The table below lists the calculated effective electron mass and band gap of 12 crystals that contain gallium, obtained with LDA in Quantum ESPRESSO 7.5.

```
crystal       structure  electron mass (mₑ)  band gap (eV)
AlGaIn6N8          P3m1               0.060          0.411
GaCu2BSe4           I-4               0.105          0.967
LiGa2AgTe4          I-4               0.117          1.086
YGa2InN4          P-42m               0.182          0.991
AlGaInN3           P2_1               0.202          1.827
Ga3InO6              R3               0.220          2.368
BeGaAgS3            P-1               0.220          1.834
ScAlGa2In2N6         P1               0.254          1.929
Zn2Al3GaO8           Cm               0.322          2.474
ScGa3O6              R3               0.335          3.575
AlGa4P5             R3m               0.392          1.393
Sc2AlGaO6         P-6m2               0.578          3.349
```

The effective electron mass spans from 0.060 mₑ for AlGaIn6N8 up to 0.578 mₑ for Sc2AlGaO6. Broadly, crystals with a larger band gap also tend to have a larger effective electron mass. Still, there are departures from the trend, such as Ga3InO6 and AlGa4P5. Here Ga3InO6 has the larger band gap, at 2.368 eV against 1.393 eV, while its effective electron mass is smaller, at 0.220 mₑ against 0.392 mₑ. Of the crystals in the table, 3 contain scandium. Their mean effective electron mass is 0.389 mₑ, against 0.202 mₑ for the others.